This table covers 12 films that contain ruthenium. Their mean nearest-neighbour distance and surface energy were obtained from calculations with PET-MAD-S 1.6 in UPET.

| crystal | crystal structure | film | mean nearest-neighbour distance (Å) | surface energy (J/m²) |
|---|---|---|---|---|
| TaNbRu2(110) | P4/mmm | 10.7 Å | 2.6488 | 2.60 |
| Ir5Ru(100) | C2/m | 6.6 Å | 2.6386 | 2.52 |
| RuMo(11-20) | WC type | 6.9 Å | 2.6120 | 2.90 |
| Al6CuRu2(100) | C2/m | 4.2 Å | 2.5766 | 1.58 |
| Al2Ru(110) | I4/mmm | 4.4 Å | 2.5618 | 1.94 |
| TaVRu2(110) | P4/mmm | 4.1 Å | 2.5397 | 2.81 |
| LaRu2Si2(100) | I4/mmm | 6.3 Å | 2.5182 | 2.10 |
| RhRu(001) | C2/m | 4.6 Å | 2.4799 | 2.70 |
| Ru2SiGe(001) | P2_1 | 14.3 Å | 2.3984 | 2.34 |
| Ru2SnSeS2(010) | Pc | 6.0 Å | 2.3283 | 1.04 |
| RuWO4(100) | Cmmm | 10.1 Å | 1.9080 | 1.74 |
| RuB2(100) | Pmmn | 8.6 Å | 1.8778 | 2.90 |

Knowing the surface energy of one of these crystals gives little indication of its mean nearest-neighbour distance.